Below are minimum direct gaps of 13 crystals of two elements, calculated with HSE06@PBE using GPAW 26.7.0. Before these calculations, all structures had been relaxed with rVV10. Unlike the other columns, the mean atomic mass needs no calculation beyond the formula.

```
crystal,structure,minimum direct gap (eV),mean atomic mass (u)
PbBr2,R-3m,3.286,122.34
PbBr2,CdI2 type,3.230,122.34
AlN,P-6m2,3.162,20.49
SnO,Pmn2_1,2.774,67.35
WO2,R3m,2.158,71.95
MoS2,R3m,2.078,53.36
GeS,Pnma,1.996,52.34
GeTe,wurtzite,1.632,100.11
SiP,C2/m,1.608,29.53
WTe2,R3m,1.510,146.35
WTe2,P6_3/mmc,1.406,146.35
Sb2Se3,Pnma,1.292,96.09
SnSe,Pnma,1.254,98.84
```

- Minimum direct gap ranges from 1.254 eV for SnSe up to 3.286 eV for PbBr2 (R-3m).
- Sorting the table by mean atomic mass leaves the minimum direct gap without any clear pattern.
- A mean minimum direct gap of 1.516 eV holds for the 3 crystals that contain tellurium, against 2.284 eV for the rest.